**Calculated band gaps of crystals of space group R32**

Below are calculated values for 9 crystals of space group R32. The table gives the band gaps, computed with LDA in GPAW. The crystal structures were relaxed beforehand with another method, PBE. The mean atomic mass column is not computed. It is fixed by the chemical formula.

| crystal | mean atomic mass (u) | band gap (eV) |
|---|---|---|
| HfAl2PbO6 | 53.56 | 2.319 |
| LaLuAl2O6 | 46.38 | 4.841 |
| LaYSc2O6 | 41.37 | 3.837 |
| SrZrAl2O6 | 32.88 | 3.437 |
| AlGaO3 | 28.94 | 3.598 |
| CaZrAl2O6 | 28.13 | 3.610 |
| CsBe2BO3F2 | 27.53 | 5.668 |
| RbBe2BO3F2 | 22.26 | 5.588 |
| KBe2BO3F2 | 17.10 | 5.687 |

Crystals with a larger band gap mostly have a lower mean atomic mass. LaLuAl2O6 and AlGaO3 break the tendency. With 4.841 eV, LaLuAl2O6 has a larger band gap than AlGaO3, which has 3.598 eV. Yet the mean atomic mass of LaLuAl2O6, 46.38 u, is higher than that of AlGaO3, 28.94 u. Of all crystals in the table, KBe2BO3F2 has the largest band gap and HfAl2PbO6 the smallest. Of the crystals in the table, 3 contain boron. They average 5.648 eV in band gap. The remaining crystals average 3.607 eV.